This table gives calculated values of the elastic constant C44 and shear modulus for 15 crystals of three elements. The calculations used PET-OMAD-S and were carried out in UPET.

```
crystal            C44 (GPa)  shear modulus (GPa)
In2AuP3 (P3m1)           9.1                 16.6
GaInSb2 (I-42d)         29.2                 21.9
Al3Cu3Ir2 (P3m1)        18.7                 28.0
Ca2AsH (P4/mmm)         21.9                 32.3
Bi2TeO2 (I4/mmm)        27.2                 35.8
In6PN5 (P3m1)           36.7                 40.7
MgZnO2 (P-4m2)          65.1                 41.9
Al4CuPt (R-3m)          39.7                 43.6
LiTa2Mo (Heusler)       70.9                 55.7
Al2NiRu (Heusler)      119.1                 90.2
CoAsS (P2_13)           87.3                103.6
ZrHf2N2 (R-3m)         100.6                106.2
ScB3N4 (P-43m)         142.6                131.8
Ta4WC5 (I4/m)          103.2                148.3
Zr2TaC3 (I4/mmm)       125.2                159.3
```

The shear modulus and the elastic constant C44 vary largely in the same direction: a higher shear modulus usually coincides with a higher elastic constant C44. A counterexample is provided by Ca2AsH and GaInSb2. With a shear modulus of 32.3 GPa, Ca2AsH exceeds the 21.9 GPa of GaInSb2 in this respect, yet its elastic constant C44 is lower: 21.9 GPa, as opposed to 29.2 GPa for GaInSb2. Among the crystals in the table, Zr2TaC3 has the highest shear modulus, at 159.3 GPa, and In2AuP3 has the lowest shear modulus, at 16.6 GPa.